### Crystals of space group I4/mmm compared by density and volume per atom

Below are PBE values of density and volume per atom for 8 crystals of space group I4/mmm, obtained with VASP 6.6.1. Mean atomic masses derive from the chemical formulas, not from the calculations.

```
crystal   mean atomic mass (u)  density (g/cm³)  volume per atom (Å³)
ZrHf2C3                  80.71             10.6                 12.69
CuGe2                    69.60              6.8                 16.98
Sr2NbH4                  38.88              3.6                 17.71
LaH                      69.96              6.4                 18.29
Ge5S                     65.87              5.1                 21.58
NaZr3                    74.17              5.3                 23.41
BaCd3Se4                 98.81              6.2                 26.37
Cs                      132.91              1.9                117.44
```

ZrHf2C3 has the highest density (10.6 g/cm³), Cs the lowest (1.9 g/cm³). Crystals with a larger volume per atom mostly have a lower density. Counter to this, the density of BaCd3Se4 (6.2 g/cm³) is higher than that of Sr2NbH4 (3.6 g/cm³), although BaCd3Se4 has the larger volume per atom (26.37 Å³ against 17.71 Å³). Although BaCd3Se4 has the larger volume per atom, it is the denser of the two. Its atoms are heavier on average, 98.81 u against 38.88 u for Sr2NbH4.